# Calculated formation energy, net spin moment per atom and degree of spin polarisation near the Fermi level of crystals of space group I4/mmm

The table lists formation energy, net spin moment per atom and degree of spin polarisation near the Fermi level for 6 crystals of space group I4/mmm, calculated with r2SCAN in the unnamed code.

| crystal | formation energy (eV/atom) | net moment per atom (μB) | degree of spin polarisation (%) |
|---|---|---|---|
| Ca2VO4 | −3.0628 | 0.14 | 93 |
| Al2CoNi5 | −0.3665 | 0.37 | 69 |
| Nb4VN5 | −1.1529 | 0.17 | 19 |
| LiNi8 | 0.0361 | 0.60 | 76 |
| MnCo5Pd2 | −0.0401 | 1.76 | 50 |
| VAl2 | −0.1234 | 0.32 | 24 |

The highest formation energy in the table belongs to LiNi8 (0.0361 eV/atom), the lowest to Ca2VO4 (−3.0628 eV/atom). A higher formation energy mostly goes with a larger net spin moment per atom in this table. Compared with MnCo5Pd2, LiNi8 has a higher formation energy (0.0361 eV/atom against −0.0401 eV/atom) but a smaller net spin moment per atom (0.60 μB against 1.76 μB), contrary to the tendency. Mean formation energy: −1.4464 eV/atom for the 3 crystals that contain vanadium, −0.1235 eV/atom for the remaining ones.